Let's start with the table. It holds the minimum optical phonon frequency, elastic constant C11 and elastic constant C12 of 11 crystals of two elements, all computed with rev-vdW-DF2 in VASP.

| crystal | structure | min. optical phonon at Γ (cm⁻¹) | C11 (GPa) | C12 (GPa) |
|---|---|---|---|---|
| Bi2O3 | Fd-3m | 34.20 | 57.9 | 29.8 |
| MnBr2 | CdI2 type | 86.02 | 56.8 | 18.8 |
| P2O3 | Fd-3m | 93.91 | 13.0 | 6.2 |
| CoBr2 | CdI2 type | 95.20 | 54.8 | 25.2 |
| TiTe2 | CdI2 type | 98.94 | 83.1 | 21.4 |
| NiBr2 | CdI2 type | 104.50 | 85.7 | 25.0 |
| ZnCl2 | R-3m | 119.45 | 76.6 | 30.2 |
| PtS2 | CdI2 type | 289.31 | 209.8 | 62.6 |
| SiH | P-3m1 | 384.22 | 115.3 | 30.0 |
| PdO2 | CdI2 type | 481.22 | 308.1 | 82.9 |
| BN | R3m | 740.96 | 891.7 | 198.7 |

If you sort by elastic constant C11, the minimum optical phonon frequency tends to climb along with it. It is a tendency, not a strict rule. One pair that breaks the pattern is Bi2O3 and P2O3. The elastic constant C11 of Bi2O3 is 57.9 GPa and that of P2O3 is 13.0 GPa, yet the minimum optical phonon frequency of Bi2O3, 34.20 cm⁻¹, is lower than the 93.91 cm⁻¹ of P2O3. The minimum optical phonon frequency spans from 34.20 cm⁻¹ for Bi2O3 up to 740.96 cm⁻¹ for BN.